### Elastic constant C11 and density of crystals of space group I4/mmm that contain nitrogen

The elastic constant C11 and density given here for 16 crystals of space group I4/mmm that contain nitrogen were obtained by calculation, using PBEsol as implemented in VASP 6.6.1.

| crystal | C11 (GPa) | density (g/cm³) |
|---|---|---|
| RbN2 | 25 | 3.0 |
| KN2 | 27 | 2.1 |
| Ca2ZnN2 | 160 | 3.7 |
| Zr2N2O | 190 | 4.3 |
| Ti2N2O | 220 | 3.3 |
| Y2GaN3 | 307 | 6.1 |
| GaIn2N3 | 351 | 8.1 |
| YSc2N3 | 384 | 5.0 |
| Ga2InN3 | 394 | 7.7 |
| Sc2InN3 | 399 | 5.8 |
| Sc4AlN5 | 438 | 4.3 |
| Zr2Hf3N5 | 484 | 11.4 |
| HfNb2N3 | 520 | 10.4 |
| TiNb2N3 | 542 | 7.5 |
| TiTa2N3 | 552 | 12.3 |
| Ti2VCN2 | 597 | 5.6 |

TiTa2N3 has the highest density in this set, 12.3 g/cm³, while KN2 has the lowest, 2.1 g/cm³. There is a tendency, with some exceptions, for the density to be higher in crystals where the elastic constant C11 is higher. Compare Ti2VCN2 with GaIn2N3. Although Ti2VCN2 has the higher elastic constant C11 (597 GPa, against 351 GPa for GaIn2N3), its density of 5.6 g/cm³ is lower than the 8.1 g/cm³ of GaIn2N3. TiNb2N3 and TiTa2N3 have nearly the same elastic constant C11 (542 GPa and 552 GPa), but clearly different values of the density: 7.5 g/cm³ and 12.3 g/cm³.